**Results for crystals of space group R3m that contain selenium, band gaps**

This log entry collects the band gaps of 9 crystals of space group R3m that contain selenium, calculated at the revTPSS level in VASP. The geometries used here come from an earlier relaxation with PBEsol. The mean atomic mass follows from the formula alone and is not an output of the runs.

| crystal | band gap (eV) | mean atomic mass (u) |
|---|---|---|
| SnPb4Te4Se | 0.442 | 153.69 |
| CdHgTeSe | 0.000 | 129.89 |
| Hg4SnTe4Se | 0.000 | 151.04 |
| HgCdSe2 | 0.000 | 117.74 |
| Cd2TeSe | 0.440 | 107.85 |
| MnCdTeSe | 0.611 | 93.48 |
| Cd3HgTe3Se | 0.262 | 124.95 |
| Zn5SeS4 | 1.823 | 53.41 |
| Cd3PbSe4 | 1.167 | 107.54 |

Similar band gap does not mean similar mean atomic mass here. SnPb4Te4Se (0.442 eV) and Cd2TeSe (0.440 eV) reach 153.69 u and 107.85 u respectively. As a rule, though with exceptions, the mean atomic mass is lower in crystals whose band gap is larger. An exception is SnPb4Te4Se against HgCdSe2. Its band gap is larger (0.442 eV against 0.000 eV), yet its mean atomic mass is higher (153.69 u against 117.74 u). Among the 4 crystals that contain mercury, the mean band gap comes to 0.066 eV, while the others have a mean of 0.897 eV.